### A look at crystals that contain cadmium through their maximum zone-centre phonon frequency without LO shift and band gap

None of the numbers in this table were measured. They are the maximum zone-centre phonon frequency without LO shift and band gap of 8 crystals that contain cadmium, computed with rVV10 in VASP.

| crystal | max. phonon at Γ, no LO shift (cm⁻¹) | band gap (eV) |
|---|---|---|
| CdZnS2 (P-6m2) | 306.71 | 0.2 |
| CdNiCl4 (C2/m) | 243.49 | 1.3 |
| CdCl2 (R-3m) | 224.89 | 3.0 |
| CdS (zinc blende) | 221.07 | 0.8 |
| CdCoSe2 (P-4m2) | 191.41 | 0.0 |
| CdGeSe2 (P4/mmm) | 141.81 | 0.0 |
| CdPbSe2 (P4/mmm) | 118.17 | 0.0 |
| CdSnSe2 (P4/mmm) | 117.01 | 0.0 |

If we separate the 4 crystals that contain selenium from the rest, the mean band gap comes to 0.0 eV for that group and 1.3 eV for the others. As a rule of thumb, the maximum zone-centre phonon frequency without LO shift follows the band gap here. A crystal whose band gap is larger mostly has a maximum zone-centre phonon frequency without LO shift that is higher. Compare CdCl2 and CdZnS2: the band gap is larger for CdCl2 (3.0 eV, against 0.2 eV), while the maximum zone-centre phonon frequency without LO shift is lower (224.89 cm⁻¹, against 306.71 cm⁻¹).